### The calculated surface energy and work function of a set of films that contain copper

Here are 11 films that contain copper, each with its surface energy and work function as calculated using PBE in Quantum ESPRESSO 7.5.

```
crystal          crystal structure    film  surface energy (J/m²)  work function (eV)
Cu6Pt(100)                    C2/m  12.9 Å                    1.4               4.625
Ni2Cu3(001)                   C2/m  12.1 Å                    2.3               4.535
NiCu2(111)                fluorite  15.9 Å                    1.0               5.009
NiCu6(100)                    C2/m   4.2 Å                    1.5               4.697
ZnAl4Cu(100)                  I422   6.2 Å                    0.9               4.325
InCuAuSb(11-20)               P3m1   4.3 Å                    0.6               4.353
BaCuRuAs2(100)               I-4m2   8.3 Å                    0.6               3.533
Al5Ni2Cu3(110)              P4/mmm   4.2 Å                    1.2               4.649
La2CuO4(100)                I4/mmm   8.0 Å                    0.9               4.546
CuAg2Sn(100)                  Pmmn   4.7 Å                    0.6               4.414
LiCu2P2(100)                I4/mmm   3.9 Å                    0.7               4.347
```

Where the work function is larger, the surface energy is usually higher as well. One pair that breaks the pattern is NiCu2(111) and Ni2Cu3(001). Although NiCu2(111) has a larger work function (5.009 eV, compared with 4.535 eV for Ni2Cu3(001)), its surface energy is lower (1.0 J/m², compared with 2.3 J/m²). Those 4 crystals that contain nickel come out at 1.5 J/m² for the mean surface energy, and the remaining crystals at 0.8 J/m². Ni2Cu3(001) (4.535 eV) and La2CuO4(100) (4.546 eV) are a near match in work function. In surface energy, however, they stand well apart, at 2.3 J/m² and 0.9 J/m².